For this exercise I calculated the density, mean nearest-neighbour distance and lattice parameter c of 6 crystals of space group P31m that contain phosphorus with PBE, running ABINIT, and collected the results in the table below. The mean atomic mass in the table is not a result of the calculations. It follows from the formula alone.

```
crystal      mean atomic mass (u)  density (g/cm³)  mean nearest-neighbour distance (Å)  c (Å)
GaIn2B3P3N3                  38.9              4.8                               1.8149   5.61
Al2GaB3P3N3                  24.3              3.4                               1.7791   5.36
Al3Ga2InP6                   43.4              3.3                               2.3982   6.47
Al6PN5                       21.9              3.0                               1.9426   5.20
Al5InP6                      36.3              2.8                               2.3953   6.47
Al6P5N                       27.6              2.5                               2.1864   6.13
```

Among the 3 crystals that contain indium, the lattice parameter c averages 6.18 Å. The remaining crystals average 5.56 Å. As a rule, where the lattice parameter c is larger, the mean nearest-neighbour distance is larger too. Not every pair fits. The mean nearest-neighbour distance of GaIn2B3P3N3 is smaller than that of Al6PN5 (1.8149 Å against 1.9426 Å), although the lattice parameter c of GaIn2B3P3N3 is larger (5.61 Å against 5.20 Å).

With PBE, volumes usually come out slightly larger than measured, which makes the densities slightly too low.